### Fermi velocity, mean nearest-neighbour distance, density of states near the Fermi level and density of crystals that contain platinum

Calculations with LDA in SIESTA gave the Fermi velocity, mean nearest-neighbour distance, density of states near the Fermi level and density listed here for 12 crystals that contain platinum.

| crystal | structure | mean Fermi velocity (×10⁵ m/s) | mean nearest-neighbour distance (Å) | DOS within 0.2 eV of the Fermi level (states/eV per atom) | density (g/cm³) |
|---|---|---|---|---|---|
| Pt3W | I4/mmm | 4.33 | 2.723 | 0.675 | 21.69 |
| InPt3 | Cu3Au type | 4.02 | 2.807 | 0.730 | 18.58 |
| PtRu | WC type | 3.77 | 2.682 | 1.327 | 17.60 |
| InNiPt2 | C2/m | 4.09 | 2.658 | 0.727 | 15.93 |
| PtPb | NiAs type | 7.98 | 2.769 | 0.484 | 15.42 |
| Pt2P | antifluorite | 3.96 | 2.453 | 0.917 | 15.40 |
| Cu2Pt | Immm | 6.72 | 2.557 | 0.393 | 14.48 |
| TiPt | CsCl type | 4.17 | 2.697 | 1.335 | 13.36 |
| AlCuAgPt | Pmmm | 7.28 | 2.616 | 0.358 | 11.79 |
| PtSn2 | fluorite | 9.36 | 2.788 | 0.335 | 10.76 |
| Mg2GaPt | F-43m | 10.38 | 2.730 | 0.253 | 8.31 |
| Al2Pt | antifluorite | 9.99 | 2.544 | 0.388 | 8.16 |

The density of states near the Fermi level and the Fermi velocity tend to move in opposite directions: a higher density of states near the Fermi level usually goes with a lower Fermi velocity. Compare TiPt and InPt3: the density of states near the Fermi level is 1.335 states/eV per atom for TiPt and 0.730 states/eV per atom for InPt3, while the Fermi velocity is 4.17 ×10⁵ m/s and 4.02 ×10⁵ m/s. So the crystal with the higher density of states near the Fermi level here has the higher Fermi velocity. Cu2Pt and Al2Pt show that a similar density of states near the Fermi level need not mean a similar Fermi velocity. The densities of states near the Fermi level are 0.393 states/eV per atom and 0.388 states/eV per atom, the Fermi velocities 6.72 ×10⁵ m/s and 9.99 ×10⁵ m/s. Volumes from LDA are usually a little smaller than measured ones, so the densities are slightly too high.